This page gathers minimum direct gap, surface energy, electron affinity and ionisation energy for 8 films with (010) faces that contain arsenic. None of these numbers are measured. They come from LDA calculations run in VASP.

| crystal | crystal structure | film | minimum direct gap (eV) | surface energy (J/m²) | electron affinity (eV) | ionisation energy (eV) |
|---|---|---|---|---|---|---|
| AlIn2Sb2As(010) | Imm2 | 19.8 Å | 0.4 | 0.544 | 4.421 | 4.8 |
| GaIn2AsP2(010) | Imm2 | 6.1 Å | 0.8 | 0.866 | 4.765 | 5.1 |
| Al3Sb2As(010) | Imm2 | 19.0 Å | 1.0 | 0.709 | 4.558 | 5.1 |
| AlIn3As4(010) | Cm | 10.5 Å | 0.9 | 0.686 | 4.430 | 5.2 |
| AlGa2In2As5(010) | Cm | 6.1 Å | 0.6 | 0.773 | 5.033 | 5.2 |
| Ga3AlAs4(010) | Cm | 9.9 Å | 1.4 | 0.740 | 4.156 | 5.4 |
| GaAlAs2(010) | Cm | 11.9 Å | 1.5 | 0.771 | 4.143 | 5.4 |
| Al3GaSbAs3(010) | Cm | 4.1 Å | 1.7 | 0.679 | 3.977 | 5.6 |

Crystals with a larger minimum direct gap tend to have a higher ionisation energy as well, though not in every case. Not every pair follows this. For Al3Sb2As(010) the minimum direct gap is 1.0 eV and the ionisation energy is 5.1 eV. For AlGa2In2As5(010) they are 0.6 eV and 5.2 eV. So the larger minimum direct gap here comes with the lower ionisation energy. Averaged over the 4 crystals that contain indium, the minimum direct gap is 0.7 eV, compared with 1.4 eV for the rest.